Density of states near the Fermi level and surface energy for a set of films that contain copper

The table below lists the density of states near the Fermi level and surface energy of 11 films that contain copper, as calculated with PBE in FLEUR.

| crystal | crystal structure | film | DOS within 0.2 eV of the Fermi level (states/eV per atom) | surface energy (J/m²) |
|---|---|---|---|---|
| Al2Cu(110) | Immm | 6.8 Å | 0.39 | 0.7 |
| CuAu(010) | C2/m | 13.7 Å | 0.35 | 1.1 |
| TiCu(100) | P4/nmm | 9.4 Å | 0.87 | 2.0 |
| Fe2NiCu(110) | P4/mmm | 7.1 Å | 0.82 | 2.0 |
| Cu6Pt(100) | C2/m | 4.3 Å | 0.40 | 1.4 |
| Al3Ni2Cu2(001) | C2/m | 17.6 Å | 0.39 | 1.7 |
| ZnCu(110) | CsCl type | 14.7 Å | 0.31 | 1.1 |
| LaCuSbO(101) | P4/nmm | 7.6 Å | 0.36 | 0.6 |
| LuInCu2(110) | Heusler | 9.3 Å | 0.53 | 1.2 |
| AlCu3(100) | Pmmn | 8.5 Å | 0.40 | 1.3 |
| CuAu2Pt3(100) | C2/m | 17.3 Å | 0.62 | 1.5 |

A tendency can be seen for the density of states near the Fermi level to be higher in those crystals whose surface energy is higher. An exception is Al3Ni2Cu2(001) compared with LuInCu2(110): its surface energy is higher, 1.7 J/m² against 1.2 J/m², yet its density of states near the Fermi level, 0.39 states/eV per atom, is lower than the 0.53 states/eV per atom of LuInCu2(110).